**Volume per atom and formation energy of crystals that contain germanium**

UPET calculations with PET-OMAD-S give the volume per atom and formation energy of the 8 crystals that contain germanium listed here.

| crystal | volume per atom (Å³) | formation energy (eV/atom) |
|---|---|---|
| La6GaIn8Ge (I4/m) | 27.464 | -0.57 |
| CaSiGe (R3m) | 22.554 | -0.47 |
| TiGe (NiAs type) | 17.373 | -0.46 |
| MgTiAu2Ge2 (R3m) | 18.818 | -0.35 |
| Ge2BiSbTe5 (Cm) | 30.558 | -0.09 |
| SiGe4 (C2/m) | 22.124 | 0.01 |
| Si3Ge11 (Cm) | 22.080 | 0.01 |
| Si3Ge4Sn8Pb (P3m1) | 28.879 | 0.15 |

Here the volume per atom does not follow the formation energy in any evident way. Such calculations do not show whether all of these crystals can be made, and some exist only on paper.